A table of crystals that contain gallium with their minimum optical phonon frequency, band gap and isotopically pure lattice thermal conductivity at 300 K

In this exercise we examine 8 crystals that contain gallium. The table reports their minimum optical phonon frequency, band gap and isotopically pure lattice thermal conductivity at 300 K, each calculated with r2SCAN as implemented in the unnamed code.

| crystal | structure | min. optical phonon at Γ (cm⁻¹) | band gap (eV) | lattice thermal conductivity at 300 K, single isotopes (W/(m K)) |
|---|---|---|---|---|
| Al2Ga3N5 | R3m | 95.03 | 2.9 | 139 |
| AlGa3P4 | Amm2 | 83.68 | 1.9 | 54 |
| Ga3In2P5 | R3m | 45.45 | 1.2 | 31 |
| AlGa4Sb5 | I-4m2 | 47.28 | 0.6 | 32 |
| AlGa3Sb4 | Amm2 | 45.97 | 0.6 | 36 |
| Ga5InAs6 | P3m1 | 35.54 | 0.5 | 21 |
| ZnGaCuSe3 | Cm | 59.62 | 0.4 | 8 |
| Ga4B2Sb3As3 | P3m1 | 36.02 | 0.0 | 4 |

A higher isotopically pure lattice thermal conductivity at 300 K is generally accompanied by a larger band gap in this table. Consider, as a counterexample, AlGa3Sb4 and Ga3In2P5. The isotopically pure lattice thermal conductivity at 300 K is 36 W/(m K) for AlGa3Sb4 and 31 W/(m K) for Ga3In2P5, whereas the band gap is 0.6 eV and 1.2 eV, so the band gap of AlGa3Sb4 is smaller despite its higher isotopically pure lattice thermal conductivity at 300 K. If we separate the 3 crystals that contain antimony from the rest, we find a mean band gap of 0.4 eV for them and of 1.4 eV for the others.